The table lists the maximum shift of a host atom and maximum gap near the Fermi level of 8 germanium interstitials. I calculated all values with PBE in GPAW.

```
crystal  crystal structure                             defect  max. shift of a host atom (Å)  max. gap near the Fermi level (eV)
GeO2                P3_121  Ge interstitial, cell of 28 atoms                          2.004                                 2.3
GeC                 P6_3mc  Ge interstitial, cell of 37 atoms                          2.225                                 0.5
Si5Ge                I-4m2  Ge interstitial, cell of 31 atoms                          0.146                                 0.5
Si7Ge                P-43m  Ge interstitial, cell of 33 atoms                          0.145                                 0.4
Si5Ge7                  Cm  Ge interstitial, cell of 37 atoms                          0.228                                 0.4
SiGe           zinc blende  Ge interstitial, cell of 55 atoms                          2.381                                 0.3
Si3Ge5               P-43m  Ge interstitial, cell of 33 atoms                          0.152                                 0.3
ZnGeAs2              I-42d  Ge interstitial, cell of 33 atoms                          1.702                                 0.2
```

There is no clear trend linking the maximum shift of a host atom to the maximum gap near the Fermi level in these results. Averaged over the 5 crystals that contain silicon, the maximum gap near the Fermi level is 0.4 eV. For the rest it is 1.0 eV. Of the crystals in the table, the Ge interstitial in GeO2 has the largest maximum gap near the Fermi level, at 2.3 eV, and the Ge interstitial in ZnGeAs2 has the smallest maximum gap near the Fermi level, at 0.2 eV.